This table brings together 18 crystals of space group R3m and reports their minimum optical phonon frequency, formation energy, density and elastic constant C12, which we compute with PET-OMat-S in UPET 0.3.1.

```
crystal	min. optical phonon at Γ (cm⁻¹)	formation energy (eV/atom)	density (g/cm³)	C12 (GPa)
HfTiN2	140	-1.4871	7.8	137
Y2Pd2BiSb	68	-1.0212	8.1	55
LiAlTe2	36	-0.6293	3.9	24
Ti2AlNi2Sb	128	-0.5720	6.1	68
Zn2TeSe	44	-0.5678	5.3	31
V2AlC	192	-0.5362	4.9	71
Co2PtRuSi8	54	-0.4085	6.2	106
Al2Ga2In3P7	35	-0.3687	3.9	43
GaAuTe2	30	-0.1946	6.8	45
CaMgSi2Ge2	87	-0.1830	3.4	39
Ga5Sb4P	34	-0.1507	5.1	29
ZrHfWMo3	126	-0.1432	11.2	152
Al3In2Sb4P	28	-0.1368	4.5	31
Ga5Bi2Sb3	25	-0.0604	6.0	23
FeCo2Pd2	40	0.0440	9.8	125
Si2Ge7Sn	37	0.0489	4.7	30
CrCd2NiPt2	27	0.2350	10.1	90
Ni3Ag4Ir	32	0.2540	11.3	120
```

As a rule, the crystals with the higher elastic constant C12 also show the higher density. One exception involves Al2Ga2In3P7 and Ga5Bi2Sb3. Although Al2Ga2In3P7 has the higher elastic constant C12, with 43 GPa against 23 GPa, its density of 3.9 g/cm³ is lower than that of Ga5Bi2Sb3, 6.0 g/cm³. The elastic constant C12 ranges from 23 GPa for Ga5Bi2Sb3 to 152 GPa for ZrHfWMo3. Averaged over the 4 crystals that contain gallium, the elastic constant C12 comes to 35 GPa, compared with 77 GPa for the rest.